### Crystals of two elements: formation energy, minimum optical phonon frequency and shear modulus

The table lists formation energy, minimum optical phonon frequency and shear modulus for 20 crystals of two elements, calculated with PET-OMAD-S in UPET.

\begin{tabular}{lrrr}
\hline
crystal & formation energy (eV/atom) & min. optical phonon at Γ (cm⁻¹) & shear modulus (GPa) \\
\hline
Si3N4 (I-43d) & -1.173 & 266.1 & 141.30 \\
NbW4 (R-3m) & -0.034 & 153.3 & 103.27 \\
Rh4Ru3 (C2/m) & 0.043 & 125.7 & 192.38 \\
TiMo3 (Cmmm) & -0.059 & 110.4 & 67.59 \\
TaW7 (Pm-3) & 0.111 & 106.2 & 121.64 \\
Ag3Au (Cu3Au type) & -0.040 & 104.0 & 41.59 \\
K2Te (antifluorite) & -1.001 & 103.1 & 6.66 \\
Sc2Ir (I4/mcm) & -0.774 & 101.4 & 34.52 \\
NbW4 (I4/mmm) & -0.026 & 100.1 & 103.23 \\
Ta4W5 (P-3m1) & -0.094 & 88.3 & 77.14 \\
Cd3Pd2 (P-3m1) & -0.295 & 81.7 & 24.87 \\
Sn3N4 (I-43d) & 0.204 & 78.2 & 42.07 \\
GaCu7 (P2/m) & -0.037 & 71.8 & 43.85 \\
GaP (wurtzite) & -0.397 & 69.2 & 44.38 \\
GaAs (Pa-3) & -0.193 & 67.5 & 37.99 \\
Si5Sn3 (P-43m) & 0.132 & 59.4 & 30.99 \\
ZrHf (R-3m) & 0.045 & 49.3 & 19.68 \\
SrCl2 (Pnnm) & -2.502 & 46.2 & 9.43 \\
Ag4Au (R-3m) & -0.017 & 42.4 & 39.05 \\
HgPd5 (P3m1) & -0.004 & 20.3 & 33.34 \\
\hline
\end{tabular}

The shear modulus ranges from 6.66 GPa for K2Te to 192.38 GPa for Rh4Ru3. There is a general tendency for a higher shear modulus to go with a higher minimum optical phonon frequency. The comparison of Ag4Au with K2Te runs against the tendency: the shear modulus of Ag4Au is higher (39.05 GPa against 6.66 GPa), whereas its minimum optical phonon frequency is lower (42.4 cm⁻¹ against 103.1 cm⁻¹). The 4 crystals that contain tungsten have a mean shear modulus of 101.32 GPa, compared with 50.61 GPa for the others.